Crystals with the fluorite structure: calculated volume per atom and density

The following table gives volume per atom and density for 12 crystals with the fluorite structure. The values were obtained with PBE, as implemented in VASP. The mean atomic mass is derived from the composition and does not depend on the calculations.

| crystal | mean atomic mass (u) | volume per atom (Å³) | density (g/cm³) |
|---|---|---|---|
| WBi2 | 200.60 | 27.3 | 12.2 |
| CuRh2 | 89.79 | 15.4 | 9.7 |
| CeO2 | 57.37 | 13.6 | 7.0 |
| TlSi2 | 86.85 | 24.8 | 5.8 |
| SiO2 | 20.03 | 8.0 | 4.2 |
| NaI2 | 92.26 | 38.9 | 3.9 |
| KI2 | 97.63 | 47.8 | 3.4 |
| BP2 | 24.25 | 12.2 | 3.3 |
| CsBr2 | 97.57 | 51.5 | 3.1 |
| CsP2 | 64.95 | 35.0 | 3.1 |
| CsSi2 | 63.03 | 35.5 | 2.9 |
| BeS2 | 24.38 | 15.3 | 2.6 |

The largest volume per atom belongs to CsBr2 (51.5 Å³). The smallest belongs to SiO2 (8.0 Å³). Crystals with a larger volume per atom mostly have a higher mean atomic mass as well. NaI2 does not follow this tendency: its volume per atom is larger than that of WBi2 (38.9 Å³ compared with 27.3 Å³), yet its mean atomic mass is lower (92.26 u compared with 200.60 u). The same holds for CsSi2 relative to CuRh2: the volume per atom is larger for CsSi2 (35.5 Å³ vs. 15.4 Å³), whereas the mean atomic mass is lower (63.03 u vs. 89.79 u). The mean volume per atom is 40.7 Å³ for the 3 crystals that contain caesium and 22.6 Å³ for all others.

PBE usually gives volumes slightly larger than measured, and so densities slightly too low.